### Volume per atom and lattice thermal conductivity at 300 K of crystals that contain phosphorus: calculated values

Below, 15 crystals that contain phosphorus are listed together with their volume per atom and lattice thermal conductivity at 300 K, which were obtained from PET-OMat-S calculations in UPET.

| crystal | structure | volume per atom (Å³) | lattice thermal conductivity at 300 K (W/(m K)) |
|---|---|---|---|
| BP | wurtzite | 11.8 | 358.3 |
| Al2GaAsP2 | Cm | 21.8 | 31.2 |
| Al4Sb3P | R3m | 27.7 | 18.0 |
| Al4SbP3 | P-43m | 23.0 | 29.9 |
| AlP | wurtzite | 20.9 | 80.1 |
| AlGaBP3 | P3m1 | 17.7 | 23.9 |
| AlGaSbP | P3m1 | 25.3 | 20.7 |
| Ga3InP4 | I-42m | 22.2 | 42.3 |
| Al3InP4 | Amm2 | 22.1 | 31.0 |
| Al2In2AsP3 | Amm2 | 24.1 | 23.6 |
| Al2Ga3P5 | Imm2 | 20.9 | 35.5 |
| K4BeP2 | R-3m | 32.7 | 1.1 |
| AlBP2 | R3m | 16.2 | 59.4 |
| LiZnPS4 | I-4 | 22.0 | 4.2 |
| Al2SbP | P3m1 | 25.3 | 26.4 |

Where the volume per atom is larger, the lattice thermal conductivity at 300 K is mostly lower. An exception is found in Ga3InP4 and AlGaBP3: the volume per atom of Ga3InP4 is larger (22.2 Å³ against 17.7 Å³), yet its lattice thermal conductivity at 300 K is higher (42.3 W/(m K) against 23.9 W/(m K)). The highest lattice thermal conductivity at 300 K in the table is found for BP (358.3 W/(m K)), the lowest for K4BeP2 (1.1 W/(m K)).

These calculations do not establish that all of the crystals can be made. Some of them exist only on paper.